### Crystals of four elements, shear modulus, minimum optical phonon frequency and maximum zone-centre phonon frequency without LO shift

Below are the shear modulus, minimum optical phonon frequency and maximum zone-centre phonon frequency without LO shift of 9 crystals of four elements. All values were calculated with PBE, using the unnamed code.

| crystal | structure | shear modulus (GPa) | min. optical phonon at Γ (cm⁻¹) | max. phonon at Γ, no LO shift (cm⁻¹) |
|---|---|---|---|---|
| ZnAl6SiN8 | Pm | 117.66 | 166 | 849.3 |
| LaTi2AgO6 | P4/mmm | 79.73 | -70 | 715.3 |
| Sc4Al3InN8 | C2/m | 137.00 | 109 | 680.4 |
| Li2BiAsF12 | P-1 | 11.30 | 46 | 653.9 |
| La2YScO6 | Pm | 28.30 | 83 | 569.6 |
| Zn3HgSeS3 | P3m1 | 25.40 | 30 | 316.5 |
| Zn2Cd2SeS3 | P3m1 | 21.59 | 34 | 310.9 |
| Cs2RbGe3I9 | P-3m1 | 10.37 | -88 | 134.5 |
| BaSrCd4Sb4 | P2/m | 17.26 | 40 | 133.3 |

- In the table, Sc4Al3InN8 has the highest shear modulus, at 137.00 GPa, and Cs2RbGe3I9 has the lowest shear modulus, at 10.37 GPa.
- The shear modulus and the maximum zone-centre phonon frequency without LO shift tend to rise together.
- Compare Zn3HgSeS3 with Li2BiAsF12: the shear modulus is 25.40 GPa and 11.30 GPa, so Zn3HgSeS3 has the higher shear modulus. The maximum zone-centre phonon frequency without LO shift of Zn3HgSeS3 (316.5 cm⁻¹) is nevertheless lower than that of Li2BiAsF12 (653.9 cm⁻¹).

The table reports imaginary frequencies as negative values. A structure with at least one of them is not stable in the form shown.